Here are 10 crystals of two elements with their Poisson's ratio and elastic constant C12. The values were calculated with PBEsol, using VASP.

| crystal | structure | Poisson's ratio | C12 (GPa) |
|---|---|---|---|
| RbN3 | P4/mmm | 0.37 | 7.10 |
| SrSb | P-62m | 0.26 | 29.79 |
| BaSi2 | P6/mmm | 0.27 | 52.81 |
| NiHg3 | Cu3Au type | 0.43 | 92.40 |
| Al3Co | Cu3Au type | 0.28 | 95.36 |
| NiSb | NiAs type | 0.31 | 106.08 |
| TiAu | P4/nmm | 0.31 | 140.54 |
| TiNi3 | Cu3Au type | 0.29 | 161.18 |
| MoC | rock salt | 0.29 | 178.76 |
| Ni3Pt | Cu3Au type | 0.31 | 194.30 |

There is no clear pattern linking the elastic constant C12 to the Poisson's ratio in these data. NiHg3 has the highest Poisson's ratio in the table, at 0.43. The lowest Poisson's ratio belongs to SrSb, at 0.26.